## Table of formation energy, effective hole mass and minimum direct gap for crystals that contain lead

For 17 crystals that contain lead, the formation energy, effective hole mass and minimum direct gap were calculated with PBEsol, using VASP, and the results are collected in the table.

| crystal | formation energy (eV/atom) | hole mass (mₑ) | minimum direct gap (eV) |
|---|---|---|---|
| HfPbN2 (P4/nmm) | -0.841 | 0.2 | 0.61 |
| Zn2Pb2TeSe3 (Pm) | -0.454 | 0.6 | 0.94 |
| Zn2Pb3Se2S3 (R3m) | -0.427 | 0.6 | 1.01 |
| Zn3PbTe2Se2 (Pm) | -0.387 | 0.5 | 1.09 |
| K2SnPbO3 (C2) | -1.413 | 0.2 | 1.18 |
| Zn2PbSeS2 (I-4m2) | -0.527 | 0.4 | 1.29 |
| Cs2SnPbCl6 (P4/m) | -1.519 | 0.2 | 1.32 |
| RbPbBr3 (cubic perovskite) | -1.343 | 0.1 | 1.43 |
| ZnPbS2 (P3m1) | -0.488 | 0.6 | 1.45 |
| NbPb2BiO6 (I4/m) | -1.724 | 0.4 | 1.62 |
| Mg2PbS3 (P-3m1) | -1.129 | 0.4 | 1.80 |
| ZrHfPb3O7 (I4mm) | -2.307 | 0.6 | 1.84 |
| CsNaPb2Cl6 (P4/mmm) | -1.383 | 0.2 | 1.87 |
| SrSn2PbO6 (I-42m) | -1.919 | 1.3 | 2.00 |
| HfSnPb3O7 (I4mm) | -1.875 | 0.8 | 2.05 |
| ZnPbSb4O12 (P-31m) | -1.494 | 1.4 | 2.18 |
| YNbPb2O6 (Amm2) | -2.355 | 0.7 | 3.03 |

As a rule, where the minimum direct gap is larger, the formation energy is lower. The tendency does not hold for ZnPbS2 compared with K2SnPbO3. With 1.45 eV its minimum direct gap is larger than the 1.18 eV of K2SnPbO3, while its formation energy of -0.488 eV/atom is higher than -1.413 eV/atom.

Of all crystals in the table, YNbPb2O6 has the largest minimum direct gap, at 3.03 eV, and HfPbN2 the smallest, at 0.61 eV. Although ZrHfPb3O7 (1.84 eV) and CsNaPb2Cl6 (1.87 eV) hardly differ in minimum direct gap, the formation energy is -2.307 eV/atom for the first and -1.383 eV/atom for the second. The 7 crystals that contain oxygen have a mean minimum direct gap of 1.99 eV, the others one of 1.28 eV.